Below are 8 crystals that contain oxygen with their mean nearest-neighbour distance and density. The values come from PET-OMat-S calculations in UPET 0.3.1. The mean atomic mass column is obtained from the formula, not from the calculations.

| crystal | mean nearest-neighbour distance (Å) | density (g/cm³) | mean atomic mass (u) |
|---|---|---|---|
| HfSi3O8 (Fmm2) | 1.648 | 2.612 | 32.6 |
| TiSi3O8 (C222) | 1.805 | 3.773 | 21.7 |
| AlGaO3 (R-3) | 1.899 | 5.106 | 28.9 |
| LaYGa2O6 (R32) | 2.061 | 6.517 | 46.3 |
| KGdCr2O6 (P4/mmm) | 2.064 | 5.774 | 39.6 |
| Sr3Mn2O7 (I4/mmm) | 2.100 | 5.298 | 40.4 |
| La2AlTlO6 (P4/mmm) | 2.107 | 7.425 | 60.5 |
| BaYFe2O5 (P4/mmm) | 2.154 | 5.780 | 46.4 |

The mean atomic mass and the mean nearest-neighbour distance tend to rise together. HfSi3O8 and TiSi3O8 go against this: HfSi3O8 has the higher mean atomic mass (32.6 u against 21.7 u), yet its mean nearest-neighbour distance is smaller (1.648 Å against 1.805 Å). The extremes of mean nearest-neighbour distance are BaYFe2O5 with 2.154 Å and HfSi3O8 with 1.648 Å.